Calculations with LDA, carried out in VASP 6.6.1, provide the density of states near the Fermi level and maximum atomic spin moment of the 11 crystals that contain nickel listed below. Structural relaxation was carried out in advance with r2SCAN, not with the method used for the values reported here.

```
crystal      structure  DOS within 0.2 eV of the Fermi level (states/eV per atom)  max. spin moment of an atom (μB)
CoNiSn2           Pmma                                                      0.748                              0.67
MnFeNi3Pd3        Pmmm                                                      0.756                              3.59
BaNi3O4           Cmmm                                                      0.765                              0.72
Fe2NiSe4          C2/m                                                      1.030                              1.91
Co7Ni2           P-31m                                                      1.106                              1.62
Fe2NiPt5        I4/mmm                                                      1.218                              3.03
Fe7Ni2           P-31m                                                      1.248                              2.45
InNi3         P6_3/mmc                                                      1.259                              0.13
MnNi3       Cu3Au type                                                      1.345                              2.94
Co4NiGe          P-6m2                                                      1.454                              1.38
Ni2Rh7           P-31m                                                      1.757                              0.00
```

The maximum atomic spin moment ranges from 0.00 μB for Ni2Rh7 to 3.59 μB for MnFeNi3Pd3. From these data, no systematic connection between maximum atomic spin moment and density of states near the Fermi level can be identified. The 4 crystals that contain iron have a mean maximum atomic spin moment of 2.75 μB, compared with 1.07 μB for the remaining crystals.